Results for crystals of two elements: Poisson's ratio, elastic constant C13, longitudinal speed of sound and elastic constant C33

Computed values of the Poisson's ratio, elastic constant C13, longitudinal speed of sound and elastic constant C33 are given for 14 crystals of two elements. We used PBEsol within CP2K.

\begin{tabular}{lrrrr}
\hline
crystal & Poisson's ratio & C13 (GPa) & longitudinal speed of sound (km/s) & C33 (GPa) \\
\hline
TiB2 (P6/mmm) & 0.12 & 107 & 11.69 & 480 \\
NbAl3 (I4/mmm) & 0.17 & 46 & 7.75 & 279 \\
MoSi2 (P6\_222) & 0.21 & 128 & 8.31 & 449 \\
GeSe (R3m) & 0.22 & 29 & 4.02 & 54 \\
HfN (NiAs type) & 0.23 & 129 & 6.08 & 589 \\
SiSn3 (P-4m2) & 0.26 & 31 & 3.99 & 70 \\
WO3 (P4/nmm) & 0.27 & 98 & 6.77 & 230 \\
AlAs (wurtzite) & 0.27 & 34 & 5.72 & 141 \\
ZnTe (wurtzite) & 0.30 & 27 & 3.82 & 100 \\
MnPt (P4/mmm) & 0.32 & 170 & 4.52 & 253 \\
YAg2 (P6/mmm) & 0.36 & 48 & 3.63 & 75 \\
KN3 (R-3m) & 0.38 & 15 & 3.78 & 47 \\
SiPb3 (P-4m2) & 0.39 & 29 & 2.49 & 43 \\
PtS (P4\_2/mmc) & 0.39 & 137 & 4.33 & 328 \\
\hline
\end{tabular}

The longitudinal speed of sound reaches its maximum of 11.69 km/s for TiB2. Its minimum, 2.49 km/s, belongs to SiPb3. In most cases, the crystals with a higher elastic constant C33 also have a higher longitudinal speed of sound. The trend does not hold for PtS and WO3. PtS has an elastic constant C33 of 328 GPa, which is higher than the 230 GPa of WO3. Its longitudinal speed of sound of 4.33 km/s is still lower than the 6.77 km/s of WO3.